### Exercise on crystals that contain calcium: bulk modulus, formation energy and mean nearest-neighbour distance

Using the unnamed code at the PBEsol level, we computed the bulk modulus, formation energy and mean nearest-neighbour distance of 8 crystals that contain calcium. The table collects these results. Mind that the mean atomic mass was not calculated in the same sense as the other columns: it is fixed by the chemical formula. Calculations of this kind do not tell us whether all of these crystals can be made, and some of them exist only on paper.

```
crystal,structure,bulk modulus (GPa),mean atomic mass (u),formation energy (eV/atom),mean nearest-neighbour distance (Å)
SrCaSb,I4/mmm,34.42,83,-0.955,3.31
CaMg2,P6_3/mmc,31.26,30,-0.120,3.22
Ba2SrCaAg4Bi4,C2/m,41.09,139,-0.636,3.03
Ca5MgSe6,Cm,36.32,58,-1.630,2.71
Sr2Ca2As2O,Imm2,52.84,60,-1.682,2.63
CaMgSi2Ge2,R3m,61.17,44,-0.223,2.60
SrCaSn2O6,Fm-3m,160.27,46,-2.214,2.19
Ba2CaNb4PbO12,I4/mmm,189.51,54,-2.698,2.18
```

In most cases, the crystal with the higher formation energy has the lower bulk modulus. A counterexample is found in CaMgSi2Ge2 and Ca5MgSe6: −0.223 eV/atom against −1.630 eV/atom in formation energy, so CaMgSi2Ge2 has the higher formation energy, but 61.17 GPa against 36.32 GPa in bulk modulus, so its bulk modulus is higher. Split the table into the 3 crystals that contain oxygen and the rest. The mean formation energy is −2.198 eV/atom in the first group and −0.713 eV/atom in the second. The formation energy is highest for CaMg2, at −0.120 eV/atom, and lowest for Ba2CaNb4PbO12, at −2.698 eV/atom.